The bulk modulus and elastic constant C44 given here for 7 crystals that contain nitrogen were calculated, with PBE+D3 as the method and SIESTA 5.4.2 as the code.

```
crystal	bulk modulus (GPa)	C44 (GPa)
MgSnN2 (R3m)	109	39.35
Al2PN (R3m)	113	54.76
InN (wurtzite)	115	42.79
MgGeN2 (R3m)	118	44.24
AlIn2N3 (I-4m2)	142	86.86
GaN (wurtzite)	185	95.12
AlN (wurtzite)	194	110.91
```

The bulk modulus ranges from 109 GPa for MgSnN2 to 194 GPa for AlN. In most cases, the crystal with the higher bulk modulus also has the higher elastic constant C44. An example that does not fit is InN, whose bulk modulus (115 GPa) is higher than that of Al2PN (113 GPa), although its elastic constant C44 (42.79 GPa) is lower than that of Al2PN (54.76 GPa).